Below are calculated shear modulus, elastic constant C44 and volume per atom for 9 crystals that contain platinum. The method throughout is PET-OMat-S, and the code is UPET.

| crystal | structure | shear modulus (GPa) | C44 (GPa) | volume per atom (Å³) |
|---|---|---|---|---|
| Al6CoAg4Pt | P4/mmm | 20.20 | 18 | 15.544 |
| Pt3Sn | Cu3Au type | 54.97 | 64 | 16.722 |
| Ti4NiPt3Ge4 | R3m | 60.30 | 55 | 17.258 |
| MnFe2Ni8Pt | P4mm | 94.36 | 134 | 11.537 |
| CoNi2Cu2Pt | P3m1 | 77.74 | 60 | 12.186 |
| CrFeNiPt | P4mm | 103.14 | 127 | 12.623 |
| Pd2Pt7 | P-31m | 40.42 | 35 | 15.521 |
| Pt8Si3Ge | I4/mmm | 58.32 | 53 | 16.074 |
| PtIrSiGe | P4mm | 48.56 | 87 | 15.174 |

If you sort by elastic constant C44, you will see the shear modulus climb along with it for most of the crystals, though not for every one. Take PtIrSiGe (elastic constant C44 87 GPa, shear modulus 48.56 GPa) and Ti4NiPt3Ge4 (elastic constant C44 55 GPa, shear modulus 60.30 GPa). The first has the higher elastic constant C44, but its shear modulus is lower, which goes against the trend. The mean elastic constant C44 is 94 GPa among the 4 crystals that contain nickel and 51 GPa among the rest. The highest elastic constant C44 belongs to MnFe2Ni8Pt, with 134 GPa, and the lowest elastic constant C44 to Al6CoAg4Pt, with 18 GPa.